## Point defects in crystals that contain antimony: density of states near the Fermi level and defect formation energy

For each of 9 point defects in crystals that contain antimony, density of states near the Fermi level and defect formation energy are given. These were obtained with PBEsol, run in VASP 6.6.1.

```
crystal     crystal structure                                             defect  DOS within 0.4 eV of the Fermi level (states/eV per atom)  defect formation energy (eV)
AgSbTe2                  R-3m                  Ag interstitial, cell of 29 atoms                                                       0.28                          1.13
In4BSb3As2                R3m  In-on-As antisite (site 2 of 2), cell of 30 atoms                                                       0.25                          1.84
CuAuSb                   Pmm2                  Sb interstitial, cell of 25 atoms                                                       0.35                          2.65
Ga3Sb2P                  P3m1                  Ga interstitial, cell of 25 atoms                                                       0.14                          1.59
Ti3W3Sb2                  R32                Ti-on-Sb antisite, cell of 32 atoms                                                       0.68                          0.66
SnSb                rock salt                Sb-on-Sn antisite, cell of 32 atoms                                                       0.47                          0.02
Li3Sb              Cu3Au type                Li-on-Sb antisite, cell of 32 atoms                                                       0.30                         -1.23
MnCuSb                  I-4m2                Mn-on-Sb antisite, cell of 24 atoms                                                       0.48                          2.06
LaAgSb2                P4/nmm                       La vacancy, cell of 31 atoms                                                       0.44                          4.85
```

The La vacancy in LaAgSb2 has the highest defect formation energy in the table, at 4.85 eV. The Li-on-Sb antisite in Li3Sb has the lowest, at -1.23 eV. No consistent trend links the density of states near the Fermi level to the defect formation energy across these crystals.

All defects are taken as neutral, with energies referred to exchange of atoms with the pure elements.